Calculations with PET-MAD-S 1.6 in UPET 0.3.1 gave the maximum zone-centre phonon frequency without LO shift and Young's modulus shown here. The set covers 11 crystals of space group C2/m.

\begin{tabular}{lrr}
\hline
crystal & max. phonon at Γ, no LO shift (cm⁻¹) & Young's modulus (GPa) \\
\hline
Ge4Sn3Te7 & 143.3 & 66 \\
Ge3SnSe4 & 173.3 & 80 \\
Hf3P4 & 404.2 & 159 \\
Ti3Mo5 & 271.8 & 159 \\
ScBP2 & 772.7 & 167 \\
Al6CuRu2 & 424.1 & 184 \\
TiTaAl6 & 352.4 & 224 \\
Sc5InN6 & 628.1 & 347 \\
Hf3Ti2N5 & 568.8 & 348 \\
Sc5GaN6 & 663.2 & 363 \\
Sc5AlN6 & 686.6 & 395 \\
\hline
\end{tabular}

Of all entries, ScBP2 shows the highest maximum zone-centre phonon frequency without LO shift, 772.7 cm⁻¹. At the other end is Ge4Sn3Te7, with 143.3 cm⁻¹. A higher Young's modulus usually goes with a higher maximum zone-centre phonon frequency without LO shift in this table. The trend fails for Hf3Ti2N5 against ScBP2. Young's modulus: 348 GPa and 167 GPa. Maximum zone-centre phonon frequency without LO shift: 568.8 cm⁻¹ and 772.7 cm⁻¹. The maximum zone-centre phonon frequency without LO shift of Hf3Ti2N5 is lower despite the higher Young's modulus. Only one element is swapped, moving down its group. The maximum zone-centre phonon frequency without LO shift goes down step by step: Sc5AlN6 686.6 cm⁻¹, Sc5GaN6 663.2 cm⁻¹, Sc5InN6 628.1 cm⁻¹. Group 1: the 4 crystals that contain scandium, mean maximum zone-centre phonon frequency without LO shift 687.7 cm⁻¹. Group 2: all others, mean maximum zone-centre phonon frequency without LO shift 334.0 cm⁻¹.